## Table of elastic constant C11 and Grüneisen parameter for crystals that contain aluminium

The table lists the elastic constant C11 and Grüneisen parameter of 15 crystals that contain aluminium. All values were calculated with PBEsol in VASP 6.6.1.

```
crystal              C11 (GPa)  Grüneisen parameter at 300 K
Al4SbAs2P (R3m)         124.74                          0.54
AlIn2Sb3 (I-4m2)         82.26                          0.56
ZnAlInSe4 (I-4)          57.09                          0.60
Al3BAs4 (R3m)           135.81                          0.68
AlGa3Sb4 (R3m)           98.50                          0.70
AlBO3 (R-3c)            506.82                          1.16
V2Al (I4/mmm)           253.41                          1.18
Al2Se3 (R-3c)           141.41                          1.28
ScAl2 (cubic Laves)     199.32                          1.53
AlRu (P2_13)            295.33                          1.72
AlPd (P2_13)            270.21                          1.97
AlOs (CsCl type)        378.41                          1.98
AlCu (WC type)          175.72                          2.13
Al2CuAg (R3m)           151.37                          2.31
Sc3AlN4 (I4/mmm)        406.36                          2.54
```

In this table, the elastic constant C11 of AlBO3 is the highest, at 506.82 GPa. That of ZnAlInSe4 is the lowest, at 57.09 GPa. In most cases, a larger Grüneisen parameter comes with a higher elastic constant C11. Al2CuAg and AlBO3 break the pattern. The Grüneisen parameter is 2.31 for Al2CuAg and 1.16 for AlBO3. The elastic constant C11 is 151.37 GPa for Al2CuAg and 506.82 GPa for AlBO3, so that of Al2CuAg is lower.